# Calculated density and volume per atom of crystals of space group Imm2 that contain nitrogen

Below are 7 crystals of space group Imm2 that contain nitrogen with their density and volume per atom. The values come from calculations with LDA, run in VASP.

```
crystal,density (g/cm³),volume per atom (Å³)
Ti3MoN2,6.203,11.938
Sb3N5,7.220,12.515
Al2GaAsN2,4.672,13.425
WMo3N2,11.771,11.748
Zr3MoN2,7.482,14.708
ZrHf3N4,12.600,11.247
Hf3MoN2,12.925,14.120
```

- At 12.925 g/cm³, the density of Hf3MoN2 is the highest here. The density of Al2GaAsN2, 4.672 g/cm³, is the lowest.
- Knowing the volume per atom of a crystal here says little about its density.
- The density follows from two numbers: the mean atomic mass and the volume per atom. Divide the first by the second. For u and Å³, the factor 1.6605 converts to g/cm³.
- Going down the group in Ti3MoN2 6.203 g/cm³, Zr3MoN2 7.482 g/cm³, Hf3MoN2 12.925 g/cm³, the density rises at each step.